# Comparison of point defects in crystals that contain tellurium by maximum gap near the Fermi level, change in volume per atom and distance to the site's neighbours

Here you will find 13 point defects in crystals that contain tellurium with their maximum gap near the Fermi level, change in volume per atom and distance to the site's neighbours, each value calculated using LDA as implemented in VASP 6.6.1.

| crystal | crystal structure | defect | max. gap near the Fermi level (eV) | change in volume (%) | mean distance to neighbours (Å) |
|---|---|---|---|---|---|
| Mg2TeS | P3m1 | 11.1% Br | 1.6 | 0.44 | 2.86 |
| ZnTe | zinc blende | Sb-doped, cell of 32 atoms | 1.2 | −0.27 | 2.54 |
| Cs2TeCl6 | Fm-3m | Mo-doped, cell of 36 atoms | 1.0 | −1.45 | 2.36 |
| Al2CdTe4 | I-4 | Sb-doped, cell of 35 atoms | 1.0 | 1.86 | 2.98 |
| CdTe | zinc blende | Bi-doped, cell of 32 atoms | 0.9 | 2.51 | 3.02 |
| ZnCdTe2 | P-4m2 | 12.5% Ag | 0.8 | −1.11 | 2.69 |
| Cd2TeSe | P-4m2 | P-doped, cell of 32 atoms | 0.4 | −2.19 | 2.46 |
| Mg5CdTe6 | C2 | Sb-doped, cell of 36 atoms | 0.4 | 1.26 | 3.02 |
| Y2Ni2SiTe | R3m | La-doped, cell of 24 atoms | 0.4 | 1.71 | 2.93 |
| GaInTeSe | R3m | 14.3% I, −1.5% biaxial strain in the (0001) plane | 0.3 | −0.05 | 2.80 |
| ZnCd3Te2Se2 | Cmm2 | 25% As | 0.3 | −0.61 | 2.52 |
| Pb4Te2SeS | R3m | 6.25% Al | 0.3 | −1.77 | 2.79 |
| Cd6TeSe5 | R3 | In-doped, cell of 24 atoms | 0.2 | 1.27 | 2.73 |

Of all entries, Bi-doped CdTe has the largest change in volume per atom (2.51 %) and P-doped Cd2TeSe has the smallest change in volume per atom (−2.19 %). Crystals with a larger distance to the site's neighbours tend to have a larger change in volume per atom as well, though the trend has exceptions. A case that breaks the pattern is Pb4Te2SeS with 6.25% Al. Its distance to the site's neighbours of 2.79 Å is larger than the 2.54 Å of Sb-doped ZnTe, and yet its change in volume per atom, at −1.77 %, is smaller than the −0.27 % of Sb-doped ZnTe.